**Calculated values for films with (11-20) faces: net spin moment per atom and density of states near the Fermi level**

For 16 films with (11-20) faces, the net spin moment per atom and density of states near the Fermi level were computed with SIESTA using LDA. The values are collected in the table below. Geometries were taken from an earlier relaxation with PBEsol.

```
crystal	crystal structure	film	net moment per atom (μB)	DOS within 0.2 eV of the Fermi level (states/eV per atom)
Zr3TiW2C6(11-20)	–	9 Å, Ti at the surface	0.000	0.380
Ti3Al3Cu3Ir(11-20)	–	8 Å, Ti at the surface	0.001	0.900
NiPtRu2(11-20)	P3m1	4.0 Å	0.079	1.816
CoRu3Mo3(11-20)	R3m	6.7 Å	0.097	1.214
NbVN2(11-20)	P-6m2	8.5 Å	0.106	0.516
CrN(11-20)	P6_3/mmc	5.3 Å	0.161	0.804
CoPtO2(11-20)	R-3m	4.2 Å	0.296	1.021
Na2MnN2(11-20)	P-3m1	8.9 Å	0.314	0.337
CoRu(11-20)	R-3m	9.0 Å	0.506	1.641
NiPt(11-20)	R-3m	5.4 Å	0.570	1.889
ZnCoSO(11-20)	P3m1	6.9 Å	0.735	0.733
CoAg(11-20)	WC type	6.7 Å	0.834	1.163
Mn2Co2SiGe(11-20)	P-6m2	4.0 Å	1.082	1.091
CaMn2Sb2(11-20)	P-3m1	6.3 Å	1.195	0.722
CoRh(11-20)	WC type	5.2 Å	1.340	1.687
FePd(11-20)	R-3m	4.0 Å	1.668	0.996
```

Within this set, FePd(11-20) shows the largest net spin moment per atom and Zr3TiW2C6(11-20) the smallest. The density of states near the Fermi level gives little indication of the net spin moment per atom here.